# Selected crystals that contain nitrogen: calculated effective hole mass, elastic constant C11 and longitudinal speed of sound

The table lists the effective hole mass, elastic constant C11 and longitudinal speed of sound of 16 crystals that contain nitrogen, calculated with PBEsol in Quantum ESPRESSO 7.5.

```
crystal             hole mass (mₑ)  C11 (GPa)  longitudinal speed of sound (km/s)
ScAl2N3 (P3m1)                1.76     307.93                               8.784
ScB3N4 (P-43m)                1.59     399.58                              10.081
CaCN2 (R-3m)                  0.82     102.98                               6.581
Ca2ZnN2 (I4/mmm)              0.77     161.00                               6.425
LaAlInN3 (P3m1)               0.66     218.59                               5.571
GaAl3N4 (P-43m)               0.62     284.26                               9.379
Sr3NCl3 (Pm-3m)               0.53     110.26                               4.942
Li2ZrN2 (P-3m1)               0.50     366.58                               8.217
ScInN2 (P3m1)                 0.40     222.50                               6.187
B3AsN2 (I-4m2)                0.39     564.88                              10.937
GaN (zinc blende)             0.35     269.82                               7.328
GaB2PN2 (I-4m2)               0.33     447.10                               9.956
B2PN (P-4m2)                  0.30     515.09                              12.691
Sc2AlInN4 (P4/mmm)            0.29     419.22                               8.418
Sc2AlGaN4 (P4/mmm)            0.26     463.20                               9.328
GaInN2 (P-4m2)                0.12     279.45                               6.215
```

No crystal in the table exceeds B3AsN2 in elastic constant C11 (564.88 GPa), and none falls below CaCN2 (102.98 GPa). Crystals with a higher longitudinal speed of sound tend to have a higher elastic constant C11. A deviation: ScB3N4 has longitudinal speed of sound 10.081 km/s and elastic constant C11 399.58 GPa, while Sc2AlGaN4 has longitudinal speed of sound 9.328 km/s and elastic constant C11 463.20 GPa. Although the longitudinal speed of sound of ScB3N4 is higher, its elastic constant C11 is lower.